**Calculated band gaps of crystals that contain sulfur**

The table lists the band gaps of 11 crystals that contain sulfur, calculated with HISS in the unnamed code. Structural relaxation was carried out separately, with r2SCAN+D3(BJ), before these values were calculated. The mean atomic mass column is derived from the formula, not from the calculations.

```
crystal,band gap (eV),mean atomic mass (u)
Hf4Te5S3 (Cm),0.24,121
Hf2TeS3 (P-3m1),1.01,97
HfS2 (CdI2 type),2.25,81
Hf2Sn2SeS7 (P3m1),1.73,75
Sn4TeS7 (P3m1),1.69,69
Zr2Sn2SeS7 (P3m1),1.68,60
Ti2Sn2SeS7 (P3m1),0.98,53
ZrSi3S8 (C2/m),1.45,36
ZrSi3S8 (P-3m1),1.53,36
ZrSi3S8 (P2/m),0.84,36
H5C4SNO4 (P-1),5.40,11
```

Of the crystals listed, H5C4SNO4 has the largest band gap (5.40 eV) and Hf4Te5S3 the smallest (0.24 eV). Knowing the mean atomic mass of a crystal in this set gives little indication of its band gap. Along the series Ti2Sn2SeS7 0.98 eV, Zr2Sn2SeS7 1.68 eV, Hf2Sn2SeS7 1.73 eV, in which one element is replaced by the next down its group, the band gap rises at each step.